The table below lists the formation energy, minimum direct gap and volume per atom of 12 crystals that contain arsenic, as calculated with r2SCAN+D3(BJ) in VASP.

```
crystal      structure  formation energy (eV/atom)  minimum direct gap (eV)  volume per atom (Å³)
Bi5AsTe5Se4       P3m1                      -0.265                     0.27                30.980
Ga2SbAs          P-4m2                      -0.287                     0.31                25.369
SbAsTeSe2         P2/m                      -0.093                     0.31                26.721
AsP5                Cm                       0.034                     0.39                20.367
SbAsTe2Se          R3m                      -0.113                     0.53                28.514
In5As2P3           R3m                      -0.357                     0.58                26.436
B2AsN             Cmm2                       0.009                     0.66                14.017
Ga2In2AsP3          Pm                      -0.370                     0.71                23.259
GaB3AsN3          Pmm2                      -0.277                     1.16                12.192
MgGeAs2         Pna2_1                      -0.346                     1.39                24.338
Al2AsP             R3m                      -0.657                     2.60                21.358
AlBAsN            Amm2                      -0.646                     2.72                16.065
```

The minimum direct gap ranges from 0.27 eV for Bi5AsTe5Se4 to 2.72 eV for AlBAsN. As a rule, the crystals with the larger volume per atom are those with the smaller minimum direct gap.

An exception is found in MgGeAs2 and AsP5: MgGeAs2 has the larger volume per atom of the two (24.338 Å³ against 20.367 Å³), yet its minimum direct gap is larger than that of AsP5 (1.39 eV against 0.39 eV). The mean minimum direct gap is 0.37 eV among the 3 crystals that contain selenium and 1.17 eV among those that do not.